## Table of mean nearest-neighbour distance, band gap and formation energy: crystals that contain fluorine

For 16 crystals that contain fluorine, the mean nearest-neighbour distance, band gap and formation energy were calculated with r2SCAN+D3(BJ), using VASP. The values are collected below. The column for mean atomic mass is taken from the formula alone.

| crystal | structure | mean nearest-neighbour distance (Å) | mean atomic mass (u) | band gap (eV) | formation energy (eV/atom) |
|---|---|---|---|---|---|
| HgF | rock salt | 2.591 | 109.8 | 0.0 | -0.930 |
| ZrF4 | Ccce | 2.112 | 33.4 | 6.2 | -3.998 |
| K2CdCl2F2 | P4/mmm | 2.526 | 42.8 | 4.1 | -2.351 |
| Sb2I2F11 | C2 | 1.988 | 47.1 | 0.0 | -2.172 |
| NbF5 | I4/m | 1.892 | 31.3 | 4.9 | -3.269 |
| Zn2PF | P-6m2 | 2.328 | 45.2 | 0.0 | -0.997 |
| NbAlF8 | Amm2 | 1.763 | 27.2 | 4.8 | -3.425 |
| BiTeF | P6_3mc | 2.693 | 118.5 | 1.3 | -1.217 |
| Li2MgCdF6 | P4/mmm | 2.131 | 26.5 | 2.9 | -2.812 |
| HgSiF6 | P4/mmm | 1.857 | 42.8 | 0.0 | -2.207 |
| Ta2I2F11 | C2 | 1.998 | 55.0 | 0.0 | -2.921 |
| ScNbF8 | Amm2 | 1.953 | 29.0 | 4.6 | -3.652 |
| AgF2 | Pbca | 2.085 | 48.6 | 0.0 | -1.300 |
| AuAsF4 | Cmmm | 2.098 | 58.0 | 0.8 | -1.339 |
| AuBiF4 | Cmmm | 2.284 | 80.3 | 0.7 | -1.667 |
| HgPbF6 | P4/mmm | 2.117 | 65.2 | 0.0 | -1.783 |

Averaged over the 3 crystals that contain niobium, the band gap is 4.8 eV. Over the rest it is 1.2 eV. In most cases a crystal whose band gap is larger than another's has a formation energy that is lower. This does not hold for BiTeF against HgSiF6. With 1.3 eV its band gap is larger than the 0.0 eV of HgSiF6, but its formation energy is higher: -1.217 eV/atom compared with -2.207 eV/atom.